This table holds 7 crystals of space group Imm2. For each one it gives the effective hole mass and mean nearest-neighbour distance, as calculated with optB88-vdW in SIESTA 5.4.2.

```
crystal       hole mass (mₑ)  mean nearest-neighbour distance (Å)
Sn2Pb4Sb2O13           3.468                                 2.13
Sn2Pb4Bi2O13           1.768                                 2.19
Mg2Cd3O5               1.526                                 2.08
Ta2Sn2Pb4O13           1.355                                 2.10
Mg2Zn3O5               1.232                                 1.99
Sn2Pb4P2O13            0.937                                 1.96
Sc3AlN4                0.388                                 2.06
```

Of all crystals here, Sn2Pb4Bi2O13 has the largest mean nearest-neighbour distance. Its value is 2.19 Å. The smallest mean nearest-neighbour distance belongs to Sn2Pb4P2O13, with 1.96 Å. In most cases, a crystal with a larger effective hole mass also has a larger mean nearest-neighbour distance. This is a tendency, not a law. Compare Sn2Pb4Sb2O13 and Sn2Pb4Bi2O13: effective hole mass 3.468 mₑ and 1.768 mₑ, mean nearest-neighbour distance 2.13 Å and 2.19 Å. Here the crystal with the larger effective hole mass has the smaller mean nearest-neighbour distance, against the trend.